Below are calculated shortest interatomic distance and volume per atom for 10 crystals of the CsCl type. The method throughout is r2SCAN, and the code is the unnamed code. The mean atomic mass column is taken from the formula, not from any of the runs.

| crystal | shortest distance (Å) | volume per atom (Å³) | mean atomic mass (u) |
|---|---|---|---|
| LiF | 2.179 | 8.0 | 12.97 |
| ZnCu | 2.528 | 12.4 | 64.46 |
| AlRu | 2.583 | 13.3 | 64.03 |
| TiAs | 2.757 | 16.1 | 61.39 |
| AgCl | 2.940 | 19.6 | 71.66 |
| TiSb | 2.949 | 19.7 | 84.81 |
| LaMg | 3.446 | 31.5 | 81.61 |
| NaI | 3.499 | 33.0 | 74.95 |
| SrMg | 3.635 | 37.0 | 55.96 |
| KI | 3.717 | 39.5 | 83.00 |

Sort the crystals by shortest interatomic distance and you get exactly the same order as when you sort them by volume per atom, with no exception. The largest volume per atom belongs to KI, with 39.5 Å³, and the smallest volume per atom to LiF, with 8.0 Å³.